Crystals of two elements: density of states near the Fermi level and Fermi velocity

With FLEUR, the density of states near the Fermi level and Fermi velocity were computed at the WC level for 14 crystals of two elements, which are collected in the following table. These calculations were performed on structures that had already been relaxed at the PBEsol level. The mean atomic mass is not a calculated result but follows directly from the chemical formula.

| crystal | structure | DOS within 0.2 eV of the Fermi level (states/eV per atom) | mean atomic mass (u) | mean Fermi velocity (×10⁵ m/s) |
|---|---|---|---|---|
| TiW | Cmmm | 1.35 | 115.9 | 4.2 |
| SrPb | Cmcm | 0.44 | 147.4 | 4.5 |
| TiAl2 | I4/mmm | 0.51 | 33.9 | 4.5 |
| AlI | NiAs type | 0.16 | 76.9 | 5.6 |
| NaCd | Pmmn | 0.39 | 67.7 | 9.3 |
| CoW | Pmma | 0.83 | 121.4 | 4.0 |
| Al3Rh | Cu3Au type | 0.31 | 46.0 | 6.2 |
| TiRu | CsCl type | 0.25 | 74.5 | 7.4 |
| ZnAu | CsCl type | 0.23 | 131.2 | 15.2 |
| LiZn | Fd-3m | 0.30 | 36.2 | 10.1 |
| GaCo | CsCl type | 0.59 | 64.3 | 2.6 |
| TiIn | P4/mmm | 0.79 | 81.3 | 3.7 |
| NiRh2 | P-3m1 | 1.62 | 88.2 | 3.4 |
| Hf2Au | I4/mmm | 0.36 | 184.7 | 4.9 |

The density of states near the Fermi level ranges from 0.16 states/eV per atom for AlI to 1.62 states/eV per atom for NiRh2. A tendency is seen for the Fermi velocity to be lower where the density of states near the Fermi level is higher. Against this tendency, the Fermi velocity of TiW (4.2 ×10⁵ m/s) is higher than that of GaCo (2.6 ×10⁵ m/s), even though the density of states near the Fermi level of TiW (1.35 states/eV per atom) is higher than that of GaCo (0.59 states/eV per atom).